The table lists the Sommerfeld coefficient, band gap and maximum lasting d-shell moment of 10 crystals that contain oxygen, calculated with PBEsol+DMFT in w2dynamics. These calculations were performed on structures that had already been relaxed at the r2SCAN level. The DMFT results are for the paramagnetic state at 600 K.

\begin{tabular}{lrrrr}
\hline
crystal & structure & Sommerfeld coefficient γ (mJ/(K²·mol of atoms)) & band gap (eV) & max. lasting moment of a d shell (μB) \\
\hline
Mo3PbO8 & Immm & 5.366 & 0.00 & 0.8 \\
TaRuPb2O6 & P4/mmm & 2.538 & 0.00 & 0.5 \\
NiBiO3 & cubic perovskite & 1.517 & 0.00 & 0.5 \\
LaTiO3 & Pnma & 2.436 & 0.00 & 0.4 \\
Ba2TiTaO6 & Fm-3m & 1.170 & 0.00 & 0.4 \\
Ti3SbO2 & P-3m1 & 3.087 & 0.00 & 0.3 \\
MoPb3O8 & Immm & 0.450 & 0.00 & 0.1 \\
LaCuO3 & cubic perovskite & 0.673 & 0.00 & 0.1 \\
ZrHf2TiO2 & C2/m & 0.691 & 0.00 & 0.1 \\
NbO2 & I4\_1/amd & 0.691 & 0.00 & 0.0 \\
\hline
\end{tabular}

In general, a larger maximum lasting d-shell moment goes with a larger Sommerfeld coefficient in this table, although the relation does not hold for every pair. An exception to this tendency is NiBiO3: its maximum lasting d-shell moment is larger than that of Ti3SbO2 (0.5 μB against 0.3 μB), yet its Sommerfeld coefficient is smaller (1.517 mJ/(K²·mol of atoms) against 3.087 mJ/(K²·mol of atoms)). Likewise, a larger maximum lasting d-shell moment is obtained for MoPb3O8 than for NbO2 (0.1 μB against 0.0 μB), while the Sommerfeld coefficient of MoPb3O8, at 0.450 mJ/(K²·mol of atoms), is smaller than the 0.691 mJ/(K²·mol of atoms) computed for NbO2. Among the listed crystals, the maximum lasting d-shell moment of Mo3PbO8 is largest and that of NbO2 is smallest, with 0.8 μB and 0.0 μB respectively.